Computed defect formation energy and gap between filled and empty levels of selected point defects in crystals that contain sulfur

For 19 point defects in crystals that contain sulfur, the defect formation energy and gap between filled and empty levels were calculated with PBE, using CP2K, and are summarised in the table.

```
crystal    crystal structure                                                                             defect  defect formation energy (eV)  gap between filled and empty levels (eV)
OsS2                    Pa-3                                                 S-on-Os antisite, cell of 24 atoms                         3.213                                     0.000
Pb4TeSeS2                R3m  S vacancy (site 2 of 2), −2% biaxial strain in the (0001) plane, cell of 31 atoms                         2.153                                     0.000
LiTi2SbS6                 R3                                  Li-on-Ti antisite (site 2 of 2), cell of 30 atoms                         3.525                                     0.000
PbS                rock salt                                                   H interstitial, cell of 33 atoms                         1.392                                     0.000
Zn3Se2S                 P3m1                                                   S interstitial, cell of 25 atoms                         2.047                                     0.989
In2CS                    R3m                                                        C vacancy, cell of 27 atoms                        -0.867                                     0.000
ZnCdSeS                 Pmm2                                                  Cd interstitial, cell of 33 atoms                         2.724                                     0.776
CdHgTeS                 P3m1                                                 Te-on-S antisite, cell of 36 atoms                         0.006                                     0.000
ZnS                   P6_3mc                                          S vacancy (site 1 of 3), cell of 35 atoms                         3.631                                     1.829
GaInCu2S4                I-4                                  In-on-Cu antisite (site 2 of 2), cell of 32 atoms                         1.973                                     0.000
Cd2HgSeS2               P3m1                                                Cd-on-Hg antisite, cell of 24 atoms                        -0.984                                     0.282
Zr2HfS6                    –                         S vacancy (next to 1 Hf and 2 Zr), sheet, cell of 26 atoms                         3.054                                     0.000
WSeS                       –                                                Se vacancy, sheet, cell of 35 atoms                         2.192                                     1.274
KInS2                   R-3m                                                        K vacancy, cell of 27 atoms                         3.019                                     0.000
TaCu3S4                P-43m                                                   S interstitial, cell of 33 atoms                         1.409                                     1.440
ZnCo2S4               spinel                                                       Co vacancy, cell of 27 atoms                         3.158                                     0.000
ZnGa4HgS8                 C2                                          S vacancy (site 1 of 4), cell of 27 atoms                         2.578                                     1.745
Zn4SeS3                 P3m1                                                       Se vacancy, cell of 31 atoms                         3.287                                     1.230
Ag4SeS                  Amm2                                                Ag-on-Se antisite, cell of 24 atoms                         1.925                                     0.000
```

No consistent tendency linking the defect formation energy to the gap between filled and empty levels is observed in the table. The S vacancy in Pb4TeSeS2 and the Se vacancy in WSeS have nearly the same defect formation energy (2.153 eV and 2.192 eV) but clearly different values of the gap between filled and empty levels (0.000 eV and 1.274 eV). Averaged over the 3 crystals that contain mercury, the defect formation energy is 0.533 eV. For the remaining crystals the average is 2.365 eV. Defect energies are given for neutral defects, with atoms exchanged with the pure elements.